## Table of band gap and mean nearest-neighbour distance for films with (100) faces

This section collects band gap and mean nearest-neighbour distance for 15 films with (100) faces. All values are my own HSE06 results from the unnamed code.

| crystal | crystal structure | film | band gap (eV) | mean nearest-neighbour distance (Å) |
|---|---|---|---|---|
| Sn2Te5(100) | C2/m | 11.7 Å | 1.35 | 2.8370 |
| ScHfTaO6(100) | P4_2nm | 4.8 Å | 5.62 | 1.9095 |
| Cd2SiSnP4(100) | I-4 | 11.5 Å | 1.49 | 2.3597 |
| AlCu2BS4(100) | I-4 | 10.1 Å | 1.77 | 2.0326 |
| CdHg2Se2S(100) | Cmc2_1 | 6.4 Å | 2.29 | 2.5692 |
| Ba2MgAs2(100) | Cmc2_1 | 6.8 Å | 0.57 | 2.8496 |
| Sr2TiO4(100) | I4/mmm | 5.8 Å | 3.28 | 2.0844 |
| AgSbS(100) | Pnma | 6.2 Å | 0.98 | 2.4343 |
| Al2CuAgTe4(100) | I-42m | 15.2 Å | 1.29 | 2.5910 |
| Ag3AsS4(100) | Pmn2_1 | 7.7 Å | 2.66 | 2.2905 |
| HfO2(100) | P2_1/c | 5.0 Å | 5.22 | 1.9880 |
| CdHgS2(100) | Pna2_1 | 3.6 Å | 2.29 | 2.4564 |
| Ba2SrS3(100) | Immm | 11.0 Å | 2.70 | 3.0067 |
| Mg2ZnCd2S5(100) | Imm2 | 4.0 Å | 3.59 | 2.3541 |
| TaZn2N3(100) | Cmc2_1 | 4.9 Å | 3.17 | 1.9167 |

The band gap ranges from 0.57 eV for Ba2MgAs2(100) to 5.62 eV for ScHfTaO6(100). On the whole, the mean nearest-neighbour distance falls as the band gap rises, though not for every pair. Ba2SrS3(100) and AgSbS(100) go against this: Ba2SrS3(100) has the larger band gap of the two (2.70 eV against 0.98 eV), yet its mean nearest-neighbour distance is larger (3.0067 Å against 2.4343 Å).